Calculated with PBE+D3(BJ) in VASP, the maximum shift of a host atom and outward shift of the neighbours of 16 selenium vacancies are collected in the table below.

```
crystal     crystal structure                                                                                defect  max. shift of a host atom (Å)  mean outward shift of neighbours (Å)
Sb2TeSe2                  R3m                                            Se vacancy (6-fold site), cell of 34 atoms                          0.340                                 -0.14
NbWTeSe3                 P3m1                                            Se vacancy (site 2 of 3), cell of 23 atoms                          0.201                                  0.17
Zr2SeS3                 P-3m1                                                          Se vacancy, cell of 35 atoms                          0.342                                  0.32
WSeS                    P-3m1                                                          Se vacancy, cell of 23 atoms                          0.083                                 -0.07
W4TeSe7                  P3m1                                            Se vacancy (site 2 of 7), cell of 35 atoms                          0.138                                 -0.12
W2Se3S                   C2/m                                            Se vacancy (site 3 of 3), cell of 23 atoms                          0.095                                 -0.07
Zr2HfSe4S2               P3m1                                            Se vacancy (site 3 of 4), cell of 35 atoms                          0.061                                  0.06
GeSn3Se8                 P2/m                                            Se vacancy (site 1 of 4), cell of 23 atoms                          0.643                                 -0.01
Sc2TeSe2                  R3m    Se vacancy (3-fold site), −1% biaxial strain in the (0001) plane, cell of 34 atoms                          0.177                                  0.17
Bi4Se3                   R-3m  Se vacancy (6-fold site), +0.8% biaxial strain in the (0001) plane, cell of 27 atoms                          0.141                                 -0.11
TiMoSeS3                 P3m1                                                          Se vacancy, cell of 23 atoms                          0.549                                  0.22
ZrHf3Se8                P-3m1                                            Se vacancy (site 2 of 4), cell of 35 atoms                          0.339                                  0.32
TiSn3Se4S4               P3m1                                            Se vacancy (site 3 of 4), cell of 35 atoms                          0.648                                  0.01
Pt3Se4S2                P-3m1                                            Se vacancy (site 1 of 2), cell of 35 atoms                          0.059                                  0.01
VWSe4                   P-6m2                                            Se vacancy (next to 3 W), cell of 23 atoms                          0.092                                 -0.07
In4Se3S                  P3m1                                            Se vacancy (site 3 of 3), cell of 31 atoms                          0.269                                 -0.26
```

There is no evident trend linking maximum shift of a host atom to outward shift of the neighbours in the data below. Averaged over the 5 crystals that contain tungsten, the maximum shift of a host atom is 0.122 Å, against 0.324 Å for the rest.